Values of degree of spin polarisation near the Fermi level and density of states near the Fermi level calculated for crystals of two elements

The table lists the degree of spin polarisation near the Fermi level and density of states near the Fermi level of 9 crystals of two elements, calculated with r2SCAN in GPAW. Geometries come from a separate, earlier relaxation with PBEsol.

```
crystal	structure	degree of spin polarisation (%)	DOS within 0.2 eV of the Fermi level (states/eV per atom)
HfFe2	cubic Laves	3.34	0.5
TaCo2	cubic Laves	11.76	0.9
MnNi3	Cu3Au type	13.68	0.5
Co3N2	I4/mmm	23.61	0.2
Fe3N2	I4/mmm	42.18	0.7
HfV	WC type	45.81	1.1
MnO	rock salt	48.62	0.2
HfCo	CsCl type	63.96	0.4
CoO	rock salt	98.55	1.7
```

The degree of spin polarisation near the Fermi level ranges from 3.34 % for HfFe2 to 98.55 % for CoO. Ranked by density of states near the Fermi level, the crystals show no orderly sequence in degree of spin polarisation near the Fermi level.